# Films with (11-20) faces: ionisation energy, electron affinity and band gap

We used GPAW 26.7.0 with PBEsol to calculate the ionisation energy, electron affinity and band gap of 9 films with (11-20) faces. The table shows what came out. Before these calculations, the crystal structures had been relaxed with PBE.

| crystal | crystal structure | film | ionisation energy (eV) | electron affinity (eV) | band gap (eV) |
|---|---|---|---|---|---|
| BeTe(11-20) | wurtzite | 14.0 Å | 5.318 | 3.257 | 2.061 |
| BN(11-20) | wurtzite | 6.4 Å | 6.427 | 2.863 | 3.564 |
| Si3Sn(11-20) | R3m | 4.1 Å, H-capped | 4.990 | 2.949 | 2.041 |
| MnCdS2(11-20) | R3m | 4.1 Å | 4.843 | 4.240 | 0.603 |
| HfSiC2(11-20) | P6_3mc | 6.6 Å | 3.736 | 2.848 | 0.888 |
| Ga2PN(11-20) | P3m1 | 5.3 Å | 5.448 | 4.492 | 0.955 |
| GaInAs2(11-20) | P3m1 | 6.3 Å | 5.273 | 4.410 | 0.864 |
| AlN(11-20) | – | 8 Å, Al at the surface | 5.712 | 3.018 | 2.694 |
| MgCd3Te2Se2(11-20) | P3m1 | 4.5 Å | 5.810 | 3.306 | 2.504 |

Crystals with a larger band gap mostly also have a higher ionisation energy. One case that goes against this is BeTe(11-20) compared with Ga2PN(11-20). With a band gap of 2.061 eV against 0.955 eV, BeTe(11-20) has the larger band gap, but its ionisation energy of 5.318 eV is lower than the 5.448 eV of Ga2PN(11-20).